We calculate the formation energy and volume per atom of 13 crystals of space group P-6m2 that contain carbon with PBE, using VASP, and collect the results in the table below. Unlike the other columns, the mean atomic mass comes directly from the formula rather than from the calculations.

| crystal | mean atomic mass (u) | formation energy (eV/atom) | volume per atom (Å³) |
|---|---|---|---|
| Nb3CN2 | 53.12 | -0.885 | 11.12 |
| ZrHfC2 | 73.43 | -0.788 | 12.78 |
| Zr4ZnGeC2 | 65.87 | -0.716 | 16.94 |
| HfTaNb2C4 | 74.16 | -0.545 | 13.58 |
| HfTa6SiC4 | 111.69 | -0.525 | 13.72 |
| TiWC2 | 63.93 | -0.391 | 12.06 |
| HfWC2 | 96.59 | -0.329 | 13.31 |
| Y4Co16B3C | 55.96 | -0.264 | 12.27 |
| TaMo2C3 | 68.15 | -0.197 | 10.81 |
| HfNbMoC | 94.84 | -0.196 | 15.65 |
| CrFeCN | 33.46 | 0.069 | 9.69 |
| VIn2CS | 64.93 | 0.200 | 19.52 |
| Cd3Ge3B2C2 | 60.08 | 0.892 | 15.99 |

The formation energy and the mean atomic mass show no clear relation in this table. Cd3Ge3B2C2 has the highest formation energy in the table (0.892 eV/atom), and Nb3CN2 has the lowest formation energy (-0.885 eV/atom).

Compared with measurement, PBE usually gives slightly larger volumes and therefore slightly lower densities.